A survey of energy above the bulk and mean nearest-neighbour distance in sheets that contain arsenic

All entries in the table below, the energy above the bulk and mean nearest-neighbour distance of 14 sheets that contain arsenic, are results of calculations with rev-vdW-DF2 performed in VASP 6.6.1.

| crystal | form | energy above the bulk (J/m²) | mean nearest-neighbour distance (Å) |
|---|---|---|---|
| Mn2AsPS6 | single layer | 0.127 | 2.200 |
| SiPbSbAs | single layer | 0.185 | 2.532 |
| Ni2As3P2F3 | single layer | 0.190 | 1.993 |
| BAs | 4 layers | 0.336 | 1.956 |
| GaAsTeSe2 | single layer | 0.346 | 2.641 |
| Fe2AsPSe6 | single layer | 0.360 | 2.315 |
| CrAsBr | single layer | 0.369 | 2.478 |
| TiAsI | 2 layers | 0.448 | 2.634 |
| As5P | single layer | 0.517 | 2.440 |
| Fe2AsI | single layer | 0.580 | 2.496 |
| VGe2As | single layer | 0.652 | 2.493 |
| In2BiAs | 3 layers | 0.685 | 2.907 |
| WAsBr | 2 layers | 0.696 | 2.589 |
| Tl3As5O9 | single layer | 0.810 | 1.924 |

In this set, no crystal exceeds Tl3As5O9 in energy above the bulk (0.810 J/m²), and none falls below Mn2AsPS6 (0.127 J/m²). In this table, the energy above the bulk and the mean nearest-neighbour distance show no clear relation to each other.